The table lists density and bulk modulus for 8 elemental crystals, calculated at the LDA level with the unnamed plane-wave code.

| crystal | structure | density (g/cm³) | bulk modulus (GPa) |
|---|---|---|---|
| As | Cmce | 5.92 | 36 |
| Ge | R-3 | 6.02 | 68 |
| Pt | P6_3/mmc | 21.86 | 299 |
| Si | P6_3/mmc | 2.37 | 97 |
| Cu | P6_3/mmc | 9.71 | 189 |
| Sr | bcc | 3.04 | 14 |
| Ga | Cmcm | 6.68 | 58 |
| Ni | P6_3/mmc | 9.71 | 252 |

The density ranges from 2.37 g/cm³ for Si to 21.86 g/cm³ for Pt. Density and bulk modulus tend to increase together across the table. Compared with Si, As has a higher density, 5.92 g/cm³ against 2.37 g/cm³, but a lower bulk modulus, 36 GPa against 97 GPa.